Calculated mean nearest-neighbour distance, density of states near the Fermi level and maximum zone-centre phonon frequency without LO shift for crystals of space group I4/mmm that contain copper

I calculated the mean nearest-neighbour distance, density of states near the Fermi level and maximum zone-centre phonon frequency without LO shift of 10 crystals of space group I4/mmm that contain copper with PBEsol in the unnamed plane-wave code, and the results are in the table below. The mean atomic mass is given by the formula alone, so it is not a calculated result.

```
crystal     mean atomic mass (u)  mean nearest-neighbour distance (Å)  DOS within 0.2 eV of the Fermi level (states/eV per atom)  max. phonon at Γ, no LO shift (cm⁻¹)
InCu4Sn2Sb                 91.02                                 2.66                                                        0.4                                184.35
Cu2AgPt                   107.51                                 2.62                                                        0.3                                227.13
InCuPd2                    97.80                                 2.72                                                        0.2                                208.05
Zn2AlCu5                   59.43                                 2.55                                                        0.3                                300.69
ZrCu2Si2                   54.90                                 2.41                                                        0.3                                532.16
InCuAg2                    98.53                                 2.83                                                        0.3                                172.02
CaCu2P2                    45.82                                 2.47                                                        0.3                                377.19
Zn2Cu3S5                   48.17                                 2.41                                                        0.4                                284.07
CoCu2                      62.01                                 2.45                                                        0.8                                254.83
Li4CuF5                    18.63                                 1.98                                                        0.1                                565.79
```

Crystals with a higher maximum zone-centre phonon frequency without LO shift mostly have a smaller mean nearest-neighbour distance. Compare Zn2AlCu5 and CoCu2: the maximum zone-centre phonon frequency without LO shift is higher for Zn2AlCu5 (300.69 cm⁻¹, against 254.83 cm⁻¹), but the mean nearest-neighbour distance is larger (2.55 Å, against 2.45 Å).

The lowest maximum zone-centre phonon frequency without LO shift belongs to InCuAg2, at 172.02 cm⁻¹. The highest belongs to Li4CuF5, at 565.79 cm⁻¹. For the 3 crystals that contain indium, the average maximum zone-centre phonon frequency without LO shift is 188.14 cm⁻¹. For all the others it is 363.12 cm⁻¹.